# Results for crystals of space group P-62m that contain nickel: mean nearest-neighbour distance and lattice parameter c

Listed below are the mean nearest-neighbour distance and lattice parameter c of 8 crystals of space group P-62m that contain nickel, as calculated with PET-MAD-S 1.6 in UPET. The mean atomic mass in the table is not a calculated result. It follows directly from the formula.

```
crystal	mean atomic mass (u)	mean nearest-neighbour distance (Å)	c (Å)
Ni6Si2B	46.6	2.215	2.812
Ni6Ge2P	58.7	2.278	3.251
NiPdAs	80.0	2.418	3.773
TiGaNi	58.8	2.486	3.088
HfGaNi	102.3	2.549	3.376
ZrGaNi	73.2	2.573	3.503
ZrAlNi	59.0	2.576	3.492
LiLaNi	68.2	2.774	4.032
```

LiLaNi has the largest lattice parameter c of all entries (4.032 Å), while Ni6Si2B has the smallest (2.812 Å). On the whole, a larger mean nearest-neighbour distance tends to come with a larger lattice parameter c. An exception: HfGaNi has a mean nearest-neighbour distance of 2.549 Å and NiPdAs one of 2.418 Å, so the mean nearest-neighbour distance of HfGaNi is larger. Even so, the lattice parameter c of HfGaNi (3.376 Å) is smaller than that of NiPdAs (3.773 Å).